Calculated density of states near the Fermi level and work function for films with (001) faces that contain silicon

We calculated the density of states near the Fermi level and work function of 7 films with (001) faces that contain silicon with WC in GPAW, and the table collects the results. All structures were taken after a relaxation with PBE.

| crystal | crystal structure | film | DOS within 0.2 eV of the Fermi level (states/eV per atom) | work function (eV) |
|---|---|---|---|---|
| TiSi2(001) | Fddd | 6.4 Å | 0.9 | 3.839 |
| TiSi(001) | Pnma | 10.0 Å | 0.9 | 4.110 |
| MoSi2(001) | I4/mmm | 3.9 Å | 1.1 | 4.462 |
| WSi2(001) | I4/mmm | 7.8 Å | 0.6 | 4.543 |
| Co2IrRuSi4(001) | – | 9 Å, Ru at the surface | 0.5 | 4.596 |
| NiSi(001) | P2_13 | 9.0 Å | 0.4 | 4.779 |
| Co2PtIrSi4(001) | – | 9 Å, Pt at the surface | 0.4 | 4.913 |

Comparing any two crystals, the one with the larger work function usually has the lower density of states near the Fermi level. For MoSi2(001) and TiSi2(001), the work function is 4.462 eV and 3.839 eV, and the density of states near the Fermi level is 1.1 states/eV per atom and 0.9 states/eV per atom. Here the crystal with the larger work function has the higher density of states near the Fermi level, against the tendency.